## Calculated elastic constant C13, density and bulk modulus for crystals of space group P-6m2

13 crystals of space group P-6m2 were calculated with PET-OMAD-S in UPET. The table gives their elastic constant C13, density and bulk modulus.

```
crystal   C13 (GPa)  density (g/cm³)  bulk modulus (GPa)
TaMo4CN4     220.74             10.4               330.4
TaVC2        213.55             10.8               316.1
WMo2C3       188.17             11.2               337.6
ScTi6Mo       93.97              5.2               120.8
TaW4CN4      250.70             15.9               356.1
TaNb2CN2     158.48             10.4               290.2
TiMoSi2      159.27              5.7               158.0
BaAlSi        21.58              4.0                46.5
ZrMoC2       165.07              7.9               270.6
NbRuCN       168.38              7.7               261.4
Sn2SbBr       33.24              5.9                36.6
TiMo3N4      181.32              8.4               317.0
TaNb4P5      148.69              7.6               178.8
```

As a rule, the entries with higher bulk moduli also show higher densities. Compare ScTi6Mo with Sn2SbBr: bulk modulus 120.8 GPa and 36.6 GPa, density 5.2 g/cm³ and 5.9 g/cm³. Here the higher bulk modulus comes with the lower density. TaW4CN4 has the highest density in the table, 15.9 g/cm³, and BaAlSi the lowest, 4.0 g/cm³. 7 entries contain carbon. Their density averages 10.6 g/cm³, compared with 6.1 g/cm³ for the others.